**Crystals of two elements: formation energy, density and volume per atom**

The table lists the formation energy, density and volume per atom of 9 crystals of two elements, calculated with OFR2 in VASP 6.6.1. Only the mean atomic mass is taken from the formula. The calculations do not supply it.

```
crystal,structure,mean atomic mass (u),formation energy (eV/atom),density (g/cm³),volume per atom (Å³)
IrW7,Pm-3,185,0.03,19.585,15.676
Ta7Ir,Pm-3,182,-0.23,17.377,17.426
PbTe,NiAs type,167,-0.43,8.148,34.116
HgS,rock salt,116,-0.09,9.340,20.682
IrMo7,Pm-3,108,-0.02,11.645,15.399
Co7Pt,Fm-3m,76,0.01,11.350,11.112
V3Co,Pm-3n,53,-0.21,7.227,12.164
Al2Ru,P4/mmm,52,-0.50,5.182,16.560
AlAs,NiAs type,51,-0.29,4.698,18.009
```

As a tendency, the formation energy is higher where the density is higher. An exception: Ta7Ir has a higher density than HgS (17.377 g/cm³ against 9.340 g/cm³), and still its formation energy of -0.23 eV/atom is lower than that of HgS, -0.09 eV/atom.

For the 3 crystals that contain iridium, the mean formation energy is -0.07 eV/atom. For the rest it is -0.25 eV/atom. At 0.03 eV/atom, the formation energy of IrW7 is the highest. At -0.50 eV/atom, that of Al2Ru is the lowest.